### Net spin moment per atom and mean nearest-neighbour distance of films that contain vanadium

The table below lists 10 films that contain vanadium with their net spin moment per atom and mean nearest-neighbour distance. All values were calculated with PBEsol in VASP.

```json
[
  {"crystal": "TiVO4(010)", "crystal structure": "Cmmm", "film": "13.0 Å", "net moment per atom (μB)": 0.167, "mean nearest-neighbour distance (Å)": 1.87},
  {"crystal": "VC(11-20)", "crystal structure": "WC type", "film": "8.4 Å", "net moment per atom (μB)": 0.076, "mean nearest-neighbour distance (Å)": 2.00},
  {"crystal": "VNi2SiGe2(110)", "crystal structure": "–", "film": "8 Å, V at the surface", "net moment per atom (μB)": 0.276, "mean nearest-neighbour distance (Å)": 2.34},
  {"crystal": "TiVFe2(110)", "crystal structure": "P4/mmm", "film": "6.1 Å", "net moment per atom (μB)": 0.000, "mean nearest-neighbour distance (Å)": 2.40},
  {"crystal": "VFe(110)", "crystal structure": "CsCl type", "film": "16.1 Å", "net moment per atom (μB)": 0.239, "mean nearest-neighbour distance (Å)": 2.41},
  {"crystal": "VSi2(0001)", "crystal structure": "P6_222", "film": "10.5 Å", "net moment per atom (μB)": 0.179, "mean nearest-neighbour distance (Å)": 2.47},
  {"crystal": "VCo2Sn(110)", "crystal structure": "Heusler", "film": "6.3 Å", "net moment per atom (μB)": 0.113, "mean nearest-neighbour distance (Å)": 2.47},
  {"crystal": "V2RhIr(110)", "crystal structure": "–", "film": "8 Å, Rh at the surface", "net moment per atom (μB)": 0.049, "mean nearest-neighbour distance (Å)": 2.55},
  {"crystal": "HfTa2V2Si4(001)", "crystal structure": "–", "film": "13 Å, V at the surface", "net moment per atom (μB)": 0.189, "mean nearest-neighbour distance (Å)": 2.58},
  {"crystal": "V2PtIr(110)", "crystal structure": "–", "film": "8 Å, Pt at the surface", "net moment per atom (μB)": 0.120, "mean nearest-neighbour distance (Å)": 2.59}
]
```

- For these crystals, the mean nearest-neighbour distance and the net spin moment per atom appear to be unrelated.
- Of all crystals here, TiVFe2(110) comes out with the smallest net spin moment per atom, 0.000 μB. At the other end is VNi2SiGe2(110), with 0.276 μB.
- The mean net spin moment per atom is 0.215 μB for the 3 crystals that contain silicon and 0.109 μB for all others.